## Volume per atom, maximum zone-centre phonon frequency without LO shift and formation energy of crystals that contain lead

All values in the table are calculated. They cover the volume per atom, maximum zone-centre phonon frequency without LO shift and formation energy of 7 crystals that contain lead and come from MACE-MPA-0 runs in MACE 0.3.16.

| crystal | volume per atom (Å³) | max. phonon at Γ, no LO shift (cm⁻¹) | formation energy (eV/atom) |
|---|---|---|---|
| LaHfAlPbO6 (F-43m) | 12.6 | 776 | -3.02 |
| CaZr2PbO6 (P4/mmm) | 14.6 | 774 | -2.88 |
| ZrHf2Pb3O9 (P4/mmm) | 14.5 | 751 | -2.65 |
| Ca2NbPbO6 (P4/mmm) | 14.8 | 675 | -2.23 |
| NbAlPb2O6 (Amm2) | 13.0 | 649 | -2.24 |
| MgZn2PbTe4 (P-4m2) | 35.3 | 251 | -0.49 |
| Cd5PbSe4S2 (Cm) | 30.4 | 242 | -0.58 |

The highest maximum zone-centre phonon frequency without LO shift belongs to LaHfAlPbO6 (776 cm⁻¹), the lowest maximum zone-centre phonon frequency without LO shift to Cd5PbSe4S2 (242 cm⁻¹). Crystals with a higher maximum zone-centre phonon frequency without LO shift tend to have a lower formation energy. Compare Ca2NbPbO6 and NbAlPb2O6: 675 cm⁻¹ against 649 cm⁻¹ for the maximum zone-centre phonon frequency without LO shift, but -2.23 eV/atom against -2.24 eV/atom for the formation energy, so the formation energy of Ca2NbPbO6 is higher despite its higher maximum zone-centre phonon frequency without LO shift.